I ran LDA calculations in CP2K for 9 crystals of space group P3m1, and the table collects their density, formation energy and volume per atom. The mean atomic mass comes straight from the formula. It is not an output of the calculations.

| crystal | density (g/cm³) | formation energy (eV/atom) | volume per atom (Å³) | mean atomic mass (u) |
|---|---|---|---|---|
| GaInAs2 | 5.576 | −0.230 | 24.9 | 83.6 |
| HgPb5TeSe5 | 7.327 | −0.270 | 33.2 | 146.6 |
| BiSbS2 | 6.599 | −0.283 | 24.8 | 98.7 |
| GaIn3Te2Se2 | 5.699 | −0.368 | 30.1 | 103.4 |
| YInGe2Te5 | 6.359 | −0.488 | 28.6 | 109.7 |
| Mg3TeSe2 | 3.523 | −1.034 | 28.2 | 59.7 |
| Al4InBN6 | 4.293 | −1.216 | 10.2 | 26.5 |
| Ti2Se3S | 5.200 | −1.275 | 19.4 | 60.8 |
| LaYSe3 | 5.761 | −1.863 | 26.8 | 92.9 |

The mean atomic mass and the density tend to rise together in this table. A crystal with a higher mean atomic mass will most often have a higher density. A few may break the pattern. Here is a case that breaks the rule. GaIn3Te2Se2 has a mean atomic mass of 103.4 u, BiSbS2 one of 98.7 u. So the mean atomic mass is higher for GaIn3Te2Se2. Its density is 5.699 g/cm³, though, and that is lower than 6.599 g/cm³ for BiSbS2. GaIn3Te2Se2 is less dense than BiSbS2, even though its atoms are heavier. The reason is that they take up more room: 30.1 Å³ per atom against 24.8 Å³. In this set, HgPb5TeSe5 has the highest density: 7.327 g/cm³. Mg3TeSe2 lies at the other end, with 3.523 g/cm³. Mg3TeSe2 and Ti2Se3S have nearly equal mean atomic mass, 59.7 u and 60.8 u. Yet for Mg3TeSe2 the density is 3.523 g/cm³, and for Ti2Se3S it is 5.200 g/cm³.